# The mean nearest-neighbour distance and density of crystals that contain oxygen

The table below lists the mean nearest-neighbour distance and density of 18 crystals that contain oxygen. All values were calculated with rigid-ion Morse in LAMMPS 22 Jul 2025.

\begin{tabular}{lrrr}
\hline
crystal & structure & mean nearest-neighbour distance (Å) & density (g/cm³) \\
\hline
BaSrGe2O6 & Fm-3m & 2.097 & 6.658 \\
Ba3Ti2SnO9 & P4/mmm & 2.168 & 6.442 \\
BaSrTiSnO6 & Pmmm & 2.154 & 6.187 \\
Sr2TiSnO6 & P4/mbm & 2.116 & 5.714 \\
Zr3GeO8 & P2/m & 2.008 & 5.501 \\
BaSr3Zr4O12 & Im-3m & 2.255 & 5.487 \\
MnFe2O4 & F-43m & 2.011 & 5.071 \\
MnCr2O4 & spinel & 2.022 & 4.808 \\
Ca2SnO4 & Pbam & 2.131 & 4.737 \\
Mg2SnO4 & spinel & 1.976 & 4.731 \\
CrAl3O6 & R3 & 1.826 & 4.380 \\
Mg2ZnNiO4 & Pm & 1.973 & 4.130 \\
Mg4SiSnO8 & C2/m & 1.918 & 4.055 \\
BaSi3GeO9 & P-6c2 & 1.698 & 3.890 \\
Mg2ZrTi3O10 & Cm & 1.925 & 3.769 \\
Li2Ge2O5 & Ccc2 & 1.756 & 3.337 \\
TiO2 & P6\_222 & 1.781 & 2.303 \\
TiSi2GeO8 & P3m1 & 1.655 & 2.167 \\
\hline
\end{tabular}

Crystals with a higher density mostly have a larger mean nearest-neighbour distance as well. Here is one case that does not fit: the density is 6.658 g/cm³ for BaSrGe2O6 and 5.487 g/cm³ for BaSr3Zr4O12, while the mean nearest-neighbour distance is 2.097 Å for BaSrGe2O6 and 2.255 Å for BaSr3Zr4O12, so BaSrGe2O6 has the smaller mean nearest-neighbour distance of the two. Here is one more case that breaks the pattern. The density is higher for Zr3GeO8 (5.501 g/cm³) than for Ca2SnO4 (4.737 g/cm³), yet the mean nearest-neighbour distance of Zr3GeO8, 2.008 Å, is smaller than the 2.131 Å found for Ca2SnO4. The largest mean nearest-neighbour distance belongs to BaSr3Zr4O12 (2.255 Å), and the smallest to TiSi2GeO8 (1.655 Å).